# Computed distance to the site's neighbours, change in volume per atom and maximum atomic spin moment for a set of point defects in crystals that contain mercury

The following table contains calculated distance to the site's neighbours, change in volume per atom and maximum atomic spin moment for 6 point defects in crystals that contain mercury. All calculations used r2SCAN and were run in the unnamed code.

| crystal | crystal structure | defect | mean distance to neighbours (Å) | change in volume (%) | max. spin moment of an atom (μB) |
|---|---|---|---|---|---|
| Zn3HgS4 | P-4m2 | Sb-doped, +1.2% biaxial strain in the (001) plane, cell of 32 atoms | 2.727 | 1.853 | 0.232 |
| Cu2HgSiTe4 | I-42m | Bi-doped, cell of 40 atoms | 3.041 | 1.528 | 0.269 |
| MgHgS2 | Cm | Cu-doped, cell of 32 atoms | 2.307 | -1.561 | 0.414 |
| Na4HgP2 | R-3m | C-doped, cell of 28 atoms | 2.077 | -3.177 | 0.468 |
| HgTe | zinc blende | Co-doped, cell of 32 atoms | 2.605 | -1.919 | 2.331 |
| MnHgO3 | cubic perovskite | 25% Ag | 2.688 | -0.580 | 2.354 |

On the whole, the change in volume per atom tends to be larger where the distance to the site's neighbours is larger. Bi-doped Cu2HgSiTe4 and Sb-doped Zn3HgS4 provide a counterexample. The distance to the site's neighbours of Bi-doped Cu2HgSiTe4 is larger (3.041 Å against 2.727 Å), but the change in volume per atom of Bi-doped Cu2HgSiTe4 is smaller (1.528 % against 1.853 %). Sb-doped Zn3HgS4 shows the largest change in volume per atom of all entries, 1.853 %. At the other end of the range lies C-doped Na4HgP2, with -3.177 %.